This table gives calculated values, not measured ones: the band gaps of 8 crystals that contain sulfur, obtained with r2SCAN+rVV10 in VASP 6.6.1. Before these calculations, we relax all crystal structures with PBEsol. We take the mean atomic mass from the formula, not from the calculations.

```
crystal,mean atomic mass (u),band gap (eV)
Pb2SO (R-3m),115.61,0.000
AgBiS2 (R-3m),95.24,0.674
HfSnS4 (P-4m2),70.91,0.000
WS3 (P4/nmm),70.00,0.000
Cd4GeS6 (Cc),64.97,1.859
GaCuSeS (P3m1),61.08,0.000
Cd4SiS6 (Cc),60.92,2.029
Y2SO2 (P-3m1),48.37,3.424
```

Where the band gap is larger, the mean atomic mass is mostly lower. The tendency does not hold between AgBiS2 and GaCuSeS: the band gap is 0.674 eV for AgBiS2 and 0.000 eV for GaCuSeS, but the mean atomic mass is 95.24 u for AgBiS2 and 61.08 u for GaCuSeS, so AgBiS2 has the higher mean atomic mass.